Consider 8 crystals of space group P3m1. For each of them, bulk modulus and Poisson's ratio were calculated with rVV10, using the unnamed plane-wave code, and the results are collected in the table.

| crystal | bulk modulus (GPa) | Poisson's ratio |
|---|---|---|
| CaAlSiH | 53.96 | 0.213 |
| VW3Se2S6 | 55.98 | 0.246 |
| Ti2TeSe2S | 37.01 | 0.260 |
| PtSnSe2S2 | 43.94 | 0.284 |
| Ge3I5Br | 20.10 | 0.294 |
| Sn3I5Br | 17.31 | 0.316 |
| Pb3I5Br | 17.40 | 0.318 |
| InGe2BiS5 | 41.54 | 0.335 |

- Of all entries, InGe2BiS5 shows the highest Poisson's ratio (0.335), while CaAlSiH shows the lowest (0.213).
- Bulk modulus and Poisson's ratio tend to move in opposite directions here, a higher bulk modulus mostly coming with a lower Poisson's ratio.
- InGe2BiS5 runs against this trend. Its bulk modulus is higher than that of Ge3I5Br (41.54 GPa against 20.10 GPa), yet its Poisson's ratio is higher (0.335 against 0.294).
- The 3 crystals that contain bromine have a mean Poisson's ratio of 0.309. The others average 0.268.